Values of density, band gap and volume per atom for 8 crystals that contain lanthanum are given below. They were computed with the unnamed code using r2SCAN+D3(BJ)-ATM.

```
crystal            density (g/cm³)  band gap (eV)  volume per atom (Å³)
NaLaZr2O6 (Fm-3m)             5.26          3.109                 13.90
Ba2LaRuO6 (P-1)               6.51          0.976                 15.59
La4S3N2 (Pnnm)                5.35          1.408                 23.43
LaAuGe (P6_3mc)               9.58          0.000                 23.61
LaAgTeO (P3m1)                6.30          0.000                 25.71
LaAuSn (P6_3mc)               9.67          0.000                 26.01
LaAgSO (P3m1)                 5.58          0.329                 21.94
LaAl2BiO6 (R32)               7.68          3.244                 10.77
```

Among the crystals listed, volume per atom is largest for LaAuSn and smallest for LaAl2BiO6, with 26.01 Å³ and 10.77 Å³ respectively. Band gap and volume per atom tend to move in opposite directions across the table. La4S3N2 departs from the tendency relative to Ba2LaRuO6: band gap 1.408 eV against 0.976 eV, volume per atom 23.43 Å³ against 15.59 Å³. Its volume per atom is thus larger although its band gap is larger. Mean volume per atom: 17.58 Å³ for the 5 crystals that contain oxygen, 24.35 Å³ for the rest.